**Formation energy, mean nearest-neighbour distance and Young's modulus of crystals that contain niobium**

The rows hold 18 crystals that contain niobium. Their formation energy, mean nearest-neighbour distance and Young's modulus are calculated values, obtained with PET-OMAD-S in UPET. Unlike the other values, mean atomic mass is taken directly from the formula.

```
crystal       structure  formation energy (eV/atom)  mean nearest-neighbour distance (Å)  mean atomic mass (u)  Young's modulus (GPa)
Ti3Nb2CN4           R3m                      -1.469                                2.134                 39.75                    384
Ta3Nb5N8             Pm                      -1.320                                2.186                 69.96                    441
TiNb7N8            Pmmm                      -1.279                                2.164                 50.64                    385
TiNbCN            I-4m2                      -1.228                                2.131                 41.70                    414
TaNb3P4            Pmm2                      -1.084                                2.516                 72.95                    248
TaNb3Se6             Pm                      -0.879                                2.566                 93.35                    106
TaNbMo4P6            Cm                      -0.850                                2.450                 70.29                    279
ScNbSi2          Pmn2_1                      -0.806                                2.527                 48.51                    206
YNbB4              Pmmm                      -0.755                                2.032                 37.51                    425
Ti5NbC3            P31m                      -0.693                                2.102                 40.92                    176
Ta3NbC4            Pmmm                      -0.676                                2.211                 85.47                    384
Ta2NbMoC2          P3m1                      -0.509                                2.154                 95.80                    252
Ti6TaNb5Al12       I4mm                      -0.333                                2.803                 52.35                    147
TaNbC2             Imm2                      -0.258                                2.254                 74.47                    309
NbWSiGe            Pmm2                      -0.197                                2.547                 94.37                    161
NbVC2               P-6                      -0.053                                2.014                 41.97                    276
Nb4W5             P-3m1                      -0.038                                2.730                143.42                    204
Nb3V              Fm-3m                       0.047                                2.775                 82.42                     51
```

The Young's modulus ranges from 51 GPa for Nb3V to 441 GPa for Ta3Nb5N8. Crystals with a higher Young's modulus tend to have a smaller mean nearest-neighbour distance.

Ta3Nb5N8 breaks the tendency. With 441 GPa, its Young's modulus is higher than the 276 GPa of NbVC2. Its mean nearest-neighbour distance of 2.186 Å is larger than the 2.014 Å of NbVC2. Here too the tendency fails. The Young's modulus of TaNbC2 (309 GPa) is higher than that of Ti5NbC3 (176 GPa), but the mean nearest-neighbour distance of TaNbC2 (2.254 Å) is larger than that of Ti5NbC3 (2.102 Å). The mean Young's modulus is 406 GPa for the 4 crystals that contain nitrogen, and 230 GPa for the rest. These calculations do not show whether all of these crystals can be made. Some exist only on paper.